Below, 18 crystals of space group R-3m are listed together with their Debye temperature and elastic constant C12. All values were computed in UPET with PET-MAD-S 1.6.

<table>
<tr><th>crystal</th><th>elastic Debye temperature (K)</th><th>C12 (GPa)</th></tr>
<tr><td>Na2HCl</td><td>341</td><td>16.4</td></tr>
<tr><td>LiSbTe2</td><td>204</td><td>17.5</td></tr>
<tr><td>Sr2PBr</td><td>242</td><td>20.6</td></tr>
<tr><td>Hf3PtS8</td><td>248</td><td>26.1</td></tr>
<tr><td>MgSn2P2</td><td>289</td><td>28.7</td></tr>
<tr><td>Lu2Y</td><td>152</td><td>36.6</td></tr>
<tr><td>InCuSn</td><td>197</td><td>47.3</td></tr>
<tr><td>Sc4Zn2CuIr</td><td>333</td><td>59.4</td></tr>
<tr><td>Tl2CS</td><td>229</td><td>59.7</td></tr>
<tr><td>Ra2SrP2O8</td><td>261</td><td>70.6</td></tr>
<tr><td>Ta2AlC</td><td>404</td><td>89.4</td></tr>
<tr><td>Zn2Cu3</td><td>236</td><td>89.7</td></tr>
<tr><td>Y4GaN5</td><td>517</td><td>114.8</td></tr>
<tr><td>YInN2</td><td>481</td><td>121.2</td></tr>
<tr><td>TaAlC2</td><td>649</td><td>121.7</td></tr>
<tr><td>ZnGeN2</td><td>590</td><td>151.4</td></tr>
<tr><td>Hf2Mo2CN3</td><td>524</td><td>174.1</td></tr>
<tr><td>ZrMoN2</td><td>465</td><td>192.3</td></tr>
</table>

A higher elastic constant C12 is, for most entries, accompanied by a higher Debye temperature. Tl2CS and Na2HCl run counter to this tendency. With 59.7 GPa, Tl2CS has a higher elastic constant C12 than Na2HCl with 16.4 GPa, but a lower Debye temperature: 229 K compared with 341 K.

The tendency is also not followed by InCuSn relative to Sr2PBr. The elastic constant C12 is higher for InCuSn (47.3 GPa) than for Sr2PBr (20.6 GPa), whereas the Debye temperature is lower for InCuSn (197 K) than for Sr2PBr (242 K). Averaged over the 5 crystals that contain nitrogen, the elastic constant C12 is 150.8 GPa. For the remaining crystals the mean is 52.6 GPa.